The table lists volume per atom and density for 15 crystals that contain sulfur, calculated with r2SCAN in VASP 6.6.1.

| crystal | volume per atom (Å³) | density (g/cm³) |
|---|---|---|
| PbS (NiAs type) | 27.0 | 7.36 |
| PbS (Cmcm) | 26.7 | 7.45 |
| SiS2 (Ibam) | 26.1 | 1.96 |
| HgS (P3_221) | 25.4 | 7.61 |
| Te3S (Cu3Au type) | 25.1 | 6.86 |
| SiS2 (P2_1/c) | 24.3 | 2.10 |
| HfS2 (CdI2 type) | 23.4 | 5.75 |
| CaS (rock salt) | 23.2 | 2.58 |
| TeS2 (fluorite) | 23.1 | 4.60 |
| Na2S (antifluorite) | 22.9 | 1.89 |
| MgS (Imm2) | 22.6 | 2.07 |
| GeS (Pnma) | 22.1 | 3.94 |
| PtS2 (fluorite) | 17.6 | 8.17 |
| MoS (rock salt) | 16.1 | 6.62 |
| RuS3 (Cu3Au type) | 15.0 | 5.46 |

PbS (NiAs type) has the largest volume per atom (27.0 Å³), RuS3 the smallest (15.0 Å³). The density and the volume per atom show no clear relation in this table. Mean atomic mass in u, divided by volume per atom in Å³, then times 1.6605: that is the density in g/cm³.